For 10 crystals that contain sulfur, the band gaps given below were computed with GPAW at the PBE level. All calculations were performed on structures previously relaxed at the PBEsol level. The mean atomic mass is fixed by the chemical formula and therefore does not depend on the calculations.

| crystal | structure | mean atomic mass (u) | band gap (eV) |
|---|---|---|---|
| Ni3Sn2S2 | R-3m | 68.2 | 0.0 |
| WS2 | rutile | 82.7 | 0.0 |
| GaAuS2 | P3m1 | 82.7 | 0.0 |
| BaTi2SnS6 | P4/mmm | 54.4 | 0.0 |
| Sn2TeS | Cm | 99.3 | 0.0 |
| GaInCu2S4 | I-4 | 55.0 | 0.5 |
| Zn5Cd3S8 | P3m1 | 57.5 | 1.3 |
| Mg3Zn2CdS6 | P3m1 | 42.4 | 2.0 |
| Mg2ZnCdS4 | Pm | 44.3 | 2.1 |
| ZnSO4 | I-4 | 26.9 | 4.7 |

- Crystals that contain zinc, 4 in number, show a mean band gap of 2.5 eV, whereas the others show a mean of 0.1 eV.
- With some exceptions, the crystals with a higher mean atomic mass show a smaller band gap.
- This tendency is not without exceptions. Although Zn5Cd3S8 has the higher mean atomic mass (57.5 u against 54.4 u for BaTi2SnS6), its band gap of 1.3 eV is larger than that of BaTi2SnS6, 0.0 eV.